**Log entry: band gap and volume per atom of crystals of space group R3m that contain arsenic**

For 15 crystals of space group R3m that contain arsenic I ran SCAN calculations in VASP to get the band gap and volume per atom. The values are in the table.

```
crystal      band gap (eV)  volume per atom (Å³)
AlInBiAs               0.0                  30.0
Ga2SbAs                0.0                  25.7
SiPbAs2                0.0                  27.1
AlIn6Sb3As4            0.0                  30.2
BiSb6As                0.0                  30.1
SbAs                   0.0                  25.5
AlInSbAs               0.3                  28.7
AlBAsN                 0.6                  12.3
B5SbAs4                0.8                  14.5
Bi3AsSe3               0.9                  32.6
GaAlAs2                1.2                  22.7
B5As4P                 1.3                  13.2
AlAuAsI                1.4                  27.3
YAlAsP                 1.7                  26.8
RbLuAsI                2.5                  33.7
```

I split the table: the 6 crystals that contain antimony average 0.2 eV in band gap, the remaining ones 1.1 eV. The volume per atom does not follow the band gap in any obvious way here.